This memo covers 11 crystals that contain phosphorus. For each, elastic constant C33, volume per atom and Young's modulus were calculated with PET-OMAD-S, using UPET.

<table>
<tr><th>crystal</th><th>structure</th><th>C33 (GPa)</th><th>volume per atom (Å³)</th><th>Young's modulus (GPa)</th></tr>
<tr><td>In2AuP3</td><td>P3m1</td><td>108.21</td><td>23.61</td><td>46.48</td></tr>
<tr><td>Al5InP6</td><td>P31m</td><td>156.42</td><td>21.20</td><td>99.46</td></tr>
<tr><td>In2AsP</td><td>I-42d</td><td>83.55</td><td>26.77</td><td>74.01</td></tr>
<tr><td>Al4AsP3</td><td>R3m</td><td>150.62</td><td>21.04</td><td>104.28</td></tr>
<tr><td>Al2GaInP4</td><td>R3m</td><td>148.26</td><td>21.55</td><td>97.90</td></tr>
<tr><td>SrAl2P2</td><td>P6_3/mmc</td><td>120.16</td><td>22.30</td><td>109.67</td></tr>
<tr><td>In6As5P</td><td>P3m1</td><td>103.31</td><td>27.78</td><td>68.23</td></tr>
<tr><td>AlIn3P4</td><td>P-4m2</td><td>96.26</td><td>24.04</td><td>85.54</td></tr>
<tr><td>TaNbP2</td><td>R-3m</td><td>221.67</td><td>15.85</td><td>150.63</td></tr>
<tr><td>V2WP3</td><td>P-62c</td><td>440.98</td><td>13.36</td><td>324.51</td></tr>
<tr><td>AlGa2InP4</td><td>P-4m2</td><td>110.69</td><td>21.46</td><td>97.91</td></tr>
</table>

The trend is negative. Crystals whose elastic constant C33 is higher usually show a smaller volume per atom. The trend fails for Al5InP6 and Al4AsP3. Of the two, Al5InP6 has the higher elastic constant C33, at 156.42 GPa against 150.62 GPa. Yet its volume per atom of 21.20 Å³ is larger than the 21.04 Å³ of Al4AsP3. In6As5P has the largest volume per atom in the table, at 27.78 Å³. V2WP3 has the smallest, at 13.36 Å³.